Computed values of surface energy and mean nearest-neighbour distance for films that contain palladium

We start with 9 films that contain palladium. Their surface energy and mean nearest-neighbour distance were calculated with PET-MAD-S 1.6 in UPET, and the table shows the results.

| crystal | crystal structure | film | surface energy (J/m²) | mean nearest-neighbour distance (Å) |
|---|---|---|---|---|
| Cu5Pd(100) | C2/m | 19.0 Å | 1.66 | 2.529 |
| PdPb4(110) | Ccce | 5.9 Å | 0.31 | 2.922 |
| InPd3(111) | Cu3Au type | 4.5 Å | 1.31 | 2.768 |
| PdPb2(101) | I4/mcm | 6.8 Å | 0.58 | 2.794 |
| Ba2PdO3(100) | Immm | 5.8 Å | 1.41 | 2.178 |
| TiPdSi2(100) | Pmn2_1 | 7.8 Å | 1.42 | 2.485 |
| YPdGe(110) | half-Heusler | 6.8 Å | 1.23 | 2.649 |
| PdSn(100) | Pnma | 12.2 Å | 1.24 | 2.672 |
| PdTe(10-10) | NiAs type | 7.2 Å | 0.39 | 2.738 |

Crystals with a larger mean nearest-neighbour distance tend to have a lower surface energy, although the trend is not strict. Cu5Pd(100) and Ba2PdO3(100) are an example that does not fit. Although the mean nearest-neighbour distance of Cu5Pd(100) is larger (2.529 Å, versus 2.178 Å for Ba2PdO3(100)), its surface energy is higher (1.66 J/m², versus 1.41 J/m²). A similar mean nearest-neighbour distance does not guarantee a similar surface energy. InPd3(111) has 2.768 Å and PdPb2(101) has 2.794 Å, yet their surface energy values are 1.31 J/m² and 0.58 J/m².